### Data brief: density of states near the Fermi level and volume per atom of crystals that contain tin

Below are density of states near the Fermi level and volume per atom of 7 crystals that contain tin. None of the values is measured. They were computed in the unnamed code with HSE12. The mean atomic mass column needs no calculation. The formula alone fixes it.

| crystal | structure | mean atomic mass (u) | DOS within 0.2 eV of the Fermi level (states/eV per atom) | volume per atom (Å³) |
|---|---|---|---|---|
| Re3Sn | Pm-3n | 169 | 0.78 | 15.79 |
| Mo3Sn | Pm-3n | 102 | 0.44 | 16.19 |
| Au5Sn | R32 | 184 | 0.20 | 18.37 |
| Nb3Sn | Pm-3n | 99 | 1.08 | 18.39 |
| Ag5Sn | R32 | 110 | 0.23 | 18.55 |
| Zr3Sn | Pm-3n | 98 | 1.04 | 22.25 |
| AuSn | NiAs type | 158 | 0.30 | 22.88 |

The density of states near the Fermi level and the mean atomic mass tend to move in opposite directions. Crystals with a higher density of states near the Fermi level mostly have a lower mean atomic mass. Not every pair fits. For Re3Sn, the density of states near the Fermi level is 0.78 states/eV per atom, higher than the 0.23 states/eV per atom of Ag5Sn. Its mean atomic mass of 169 u is higher than the 110 u of Ag5Sn.